# Crystals that contain calcium: effective electron mass and minimum direct gap

Here are calculated values for 9 crystals that contain calcium, covering effective electron mass and minimum direct gap, obtained with GLLB-SC using GPAW. The crystal structures were relaxed beforehand with PBE. The mean atomic mass given in the table is derived from the formula alone.

| crystal | structure | mean atomic mass (u) | electron mass (mₑ) | minimum direct gap (eV) |
|---|---|---|---|---|
| CsCaF3 | cubic perovskite | 46.0 | 0.5 | 12.53 |
| CaClF | P4/nmm | 31.5 | 0.6 | 9.82 |
| KCaCO3F | P-6m2 | 22.6 | 0.6 | 8.75 |
| Ca3PbF8 | Cmmm | 40.0 | 1.3 | 8.16 |
| CaCdF4 | R-3m | 38.1 | 0.7 | 8.08 |
| BaCaSeO | P4/mmm | 68.1 | 0.4 | 4.02 |
| CaMgHN | I4_1md | 19.8 | 0.7 | 3.87 |
| CaZnCdS3 | P3m1 | 52.3 | 0.2 | 2.89 |
| CaPbTe2 | P4/mmm | 125.6 | 0.2 | 1.81 |

Taking only the 5 crystals that contain fluorine, the average effective electron mass is 0.7 mₑ, compared with 0.4 mₑ for those that do not. Crystals with a higher mean atomic mass tend to have a smaller effective electron mass, though the trend is not strict. One pair that goes against the trend is Ca3PbF8 and KCaCO3F. The mean atomic mass is 40.0 u for Ca3PbF8 and 22.6 u for KCaCO3F, while the effective electron mass is 1.3 mₑ and 0.6 mₑ, so the effective electron mass of Ca3PbF8 is larger despite its higher mean atomic mass.

Keep in mind that this kind of calculation says nothing about whether every one of these crystals can be made. Some are known only on paper.